## Record of maximum shift of a host atom and outward shift of the neighbours for tantalum vacancies

Calculated values of maximum shift of a host atom and outward shift of the neighbours for 15 tantalum vacancies are given below. All runs used r2SCAN in VASP.

```
crystal	crystal structure	defect	max. shift of a host atom (Å)	mean outward shift of neighbours (Å)
TaIr3	Cu3Au type	Ta vacancy, cell of 31 atoms	0.01	-0.01
TaB2	P6/mmm	Ta vacancy, cell of 23 atoms	0.05	-0.05
Ta3Al5	P4/mmm	Ta vacancy (site 1 of 3), cell of 31 atoms	0.07	-0.02
TaNbP2	Cm	Ta vacancy (site 3 of 3), cell of 35 atoms	0.08	-0.02
TaV2	cubic Laves	Ta vacancy, cell of 23 atoms	0.08	0.05
Ta2NbIr	Heusler	Ta vacancy, cell of 31 atoms	0.08	-0.02
HfTa3C4	Pm-3m	Ta vacancy, cell of 31 atoms	0.09	0.07
TaWN2	Pmm2	Ta vacancy, cell of 31 atoms	0.10	0.07
TaC	P6_3mc	Ta vacancy (site 1 of 2), cell of 31 atoms	0.11	0.10
TaSnS2	P6_3/mmc	Ta vacancy, cell of 31 atoms	0.12	-0.01
Ta3AlC2	P6_3/mmc	Ta vacancy (3-fold site), cell of 47 atoms	0.12	0.00
TiTa3C4	Cmmm	Ta vacancy (site 1 of 2), cell of 31 atoms	0.14	0.06
ZrTa2C3	P2/m	Ta vacancy (site 1 of 3), cell of 23 atoms	0.16	0.11
TaWC2	Pmm2	Ta vacancy, cell of 31 atoms	0.17	0.15
SrTaO3	cubic perovskite	Ta vacancy, cell of 39 atoms	0.28	0.11
```

In most cases, a crystal with a larger outward shift of the neighbours also showed a larger maximum shift of a host atom. Against this tendency, the maximum shift of a host atom of the Ta vacancy in HfTa3C4 (0.09 Å) was smaller than that of the Ta vacancy in TaSnS2 (0.12 Å), even though the Ta vacancy in HfTa3C4 had the larger outward shift of the neighbours (0.07 Å against -0.01 Å). The outward shift of the neighbours was largest for the Ta vacancy in TaWC2 (0.15 Å) and smallest for the Ta vacancy in TaB2 (-0.05 Å). The mean outward shift of the neighbours was 0.08 Å among the 6 crystals that contain carbon and 0.01 Å among the rest.